# Computed density, band gap and mean nearest-neighbour distance for crystals of four elements

This table covers 10 crystals of four elements. Its columns give the density, band gap and mean nearest-neighbour distance, computed with AM05 using Quantum ESPRESSO. The mean atomic mass is not a calculated result. It follows directly from the formula.

| crystal | mean atomic mass (u) | density (g/cm³) | band gap (eV) | mean nearest-neighbour distance (Å) |
|---|---|---|---|---|
| HfTa2CN2 (P3m1) | 97 | 14.7 | 0.00 | 2.201 |
| In4SbAsP2 (P-42m) | 90 | 5.2 | 0.00 | 2.619 |
| KLaHf2O6 (Fm-3m) | 63 | 7.6 | 2.67 | 2.218 |
| TiNbSi2Ge2 (F222) | 57 | 6.4 | 0.00 | 2.569 |
| Ba2TiSnO6 (Fm-3m) | 54 | 6.7 | 2.87 | 2.164 |
| Li2HfCoP2 (P-4m2) | 52 | 5.5 | 0.00 | 2.511 |
| Ba2ZrTiO6 (Fm-3m) | 51 | 6.2 | 2.38 | 2.174 |
| La2YAlO6 (P3m1) | 49 | 6.0 | 2.80 | 2.213 |
| ZnCdSi2O6 (R3) | 33 | 5.3 | 2.95 | 1.842 |
| Sc2SiGeO7 (Cm) | 28 | 3.8 | 4.49 | 1.756 |

In4SbAsP2 has the largest mean nearest-neighbour distance here, 2.619 Å. Sc2SiGeO7 has the smallest, 1.756 Å. Put the band gap next to the mean nearest-neighbour distance. Where the band gap is larger, the mean nearest-neighbour distance is mostly smaller. Not every pair follows this. For KLaHf2O6, the band gap is 2.67 eV, above the 0.00 eV of HfTa2CN2. But the mean nearest-neighbour distance of KLaHf2O6 is 2.218 Å, which is larger than the 2.201 Å of HfTa2CN2.